# Table of minimum direct gaps for crystals that contain oxygen

Below are the minimum direct gaps of 10 crystals that contain oxygen. None of these numbers are measured. They come from HSE06@PBE calculations done in GPAW. For the structures themselves, a relaxation with PBEsol was done first, and these calculations start from it. The mean atomic mass in the table is not a calculated result. It follows directly from the formula. Calculations of this kind do not tell us whether all of these crystals can actually be made, and some of them exist only on paper.

```
crystal,structure,mean atomic mass (u),minimum direct gap (eV)
Mg4TeO7,F-43m,28,2.446
InAsOF5,C2/m,38,2.464
KBaNbPbO6,F-43m,57,3.210
Al2SiSnO6,R3,30,3.436
HfSi2SnO8,Pmmm,40,3.885
MgNb2O6,P4_2/mnm,34,4.160
Y2O3,P-42_1c,45,5.032
Cs2BrClO6,Cm,48,5.614
AlPO4,P-42_1m,20,5.795
CO2,Fddd,15,7.673
```

I could not see any consistent connection between the minimum direct gaps and the mean atomic masses in this set. CO2 has the largest minimum direct gap, at 7.673 eV, while Mg4TeO7 has the smallest, at 2.446 eV.